### Results for crystals that contain nitrogen: shear modulus, volume per atom and band gap

The following table holds results for 6 crystals that contain nitrogen, namely their shear modulus, volume per atom and band gap. These were computed with PW91 in GPAW.

| crystal | shear modulus (GPa) | volume per atom (Å³) | band gap (eV) |
|---|---|---|---|
| BN (wurtzite) | 384.92 | 5.948 | 5.3 |
| ScInN2 (P4/mmm) | 113.31 | 12.221 | 0.4 |
| InN (zinc blende) | 52.94 | 15.948 | 0.0 |
| GaN (wurtzite) | 99.51 | 12.106 | 1.6 |
| ScAlN2 (P4/mmm) | 169.21 | 10.131 | 0.8 |
| ScGaN2 (P4/mmm) | 137.10 | 10.754 | 0.0 |

At 384.92 GPa, the shear modulus of BN is the highest in this set, while InN has the lowest shear modulus, 52.94 GPa. In this table, a higher shear modulus mostly goes along with a smaller volume per atom. GaN and ScInN2 are one counterexample. The shear modulus of ScInN2 (113.31 GPa) is higher than that of GaN (99.51 GPa), but the volume per atom of ScInN2 (12.221 Å³) is larger than that of GaN (12.106 Å³). In the series ScAlN2 169.21 GPa, ScGaN2 137.10 GPa, ScInN2 113.31 GPa, only one element changes, moving down a group of the periodic table, and the shear modulus falls at each step. Because volumes from PW91 are usually slightly larger than measured, the resulting densities tend to be slightly too low.